# Calculated birefringence, band gap, volume per atom and refractive index of crystals that contain magnesium

In VASP 6.6.1, with PBEsol, the birefringence, band gap, volume per atom and refractive index were calculated for 6 crystals that contain magnesium, and the table reports the results. With PBEsol, calculated band gaps usually come out smaller than measured values.

\begin{tabular}{lrrrrr}
\hline
crystal & structure & birefringence, extraordinary less ordinary index & band gap (eV) & volume per atom (Å³) & long-wavelength refractive index \\
\hline
Mg6ZnO7 & R-3m & -0.013 & 3.5 & 9.39 & 1.843 \\
Ba2MgO3 & P-3m1 & -0.003 & 2.0 & 16.56 & 2.105 \\
Mg3PbSe4 & P-43m & 0.000 & 1.3 & 29.07 & 2.446 \\
Mg4Se3S & P-6m2 & 0.182 & 2.2 & 23.54 & 2.240 \\
SrMgF4 & P4/nmm & 0.018 & 5.8 & 12.92 & 1.505 \\
Mg3HgSe4 & P-43m & 0.000 & 1.3 & 26.80 & 2.476 \\
\hline
\end{tabular}

On average, the band gap is 1.6 eV for the 3 crystals that contain selenium and 3.8 eV for the rest. In general, a higher refractive index goes with a smaller band gap in this table. An exception is Mg4Se3S against Ba2MgO3: Mg4Se3S has the higher refractive index of the two (2.240 against 2.105), yet its band gap of 2.2 eV is larger than that of Ba2MgO3 (2.0 eV).